### Point defects in crystals that contain phosphorus: defect formation energy, maximum shift of a host atom and outward shift of the neighbours

Below you'll find defect formation energy, maximum shift of a host atom and outward shift of the neighbours for 15 point defects in crystals that contain phosphorus. These are calculated values. I used UPET 0.3.1 with PET-OMat-S.

```
crystal      crystal structure                                                                 defect  defect formation energy (eV)  max. shift of a host atom (Å)  mean outward shift of neighbours (Å)
GaBAsP                     R3m  P vacancy, −1.2% biaxial strain in the (0001) plane, cell of 27 atoms                          1.34                           0.43                                 0.334
AgBiP2Se6                    –                P-on-Se antisite (3-fold site), sheet, cell of 30 atoms                          1.05                           0.40                                -0.135
Al5In3P8                    Cm                       In-on-P antisite (site 6 of 8), cell of 32 atoms                          3.41                           0.30                                 0.224
Na4CuAuP2                 C2/m                                     Au-on-P antisite, cell of 32 atoms                          1.59                           0.24                                 0.114
GaInSbP                    R3m                                     P-on-Sb antisite, cell of 28 atoms                         -0.63                           0.22                                -0.212
Ga2In3Sb2P3                R3m                       P-on-Ga antisite (site 2 of 2), cell of 30 atoms                          1.88                           0.20                                 0.004
Hf2Nb2PC2N              I4/mmm                                      N-on-P antisite, cell of 32 atoms                         -2.12                           0.20                                -0.166
RuP4                       P-1                              P vacancy (site 1 of 6), cell of 29 atoms                          3.14                           0.19                                 0.012
Al3In3As2P4                 Cm                      Al-on-In antisite (next to 4 P), cell of 36 atoms                         -0.76                           0.15                                -0.147
AlInAsP                   P3m1                                    Al-on-In antisite, cell of 36 atoms                         -0.78                           0.15                                -0.146
SrCuP                 P6_3/mmc                                            P vacancy, cell of 23 atoms                          3.58                           0.14                                 0.137
Rh2P              antifluorite                                     P-on-Rh antisite, cell of 24 atoms                          4.73                           0.10                                 0.100
TaWMo5P7                  P3m1                             Mo vacancy (site 3 of 5), cell of 41 atoms                          2.46                           0.09                                -0.083
Ga3SbAsP                  P3m1              P-on-Ga antisite (next to 1 P and 3 Sb), cell of 24 atoms                          1.53                           0.08                                 0.012
AlGaPN                    P3m1                                    Al-on-Ga antisite, cell of 36 atoms                         -1.21                           0.07                                -0.065
```

The P-on-Rh antisite in Rh2P has the highest defect formation energy, at 4.73 eV. The N-on-P antisite in Hf2Nb2PC2N has the lowest, at -2.12 eV. There is a rough trend. A higher defect formation energy mostly comes with a larger outward shift of the neighbours. Compare the P vacancy in RuP4 with the P vacancy in GaBAsP. The P vacancy in RuP4 has a higher defect formation energy (3.14 eV against 1.34 eV). Its outward shift of the neighbours, though, is smaller: 0.012 Å against 0.334 Å.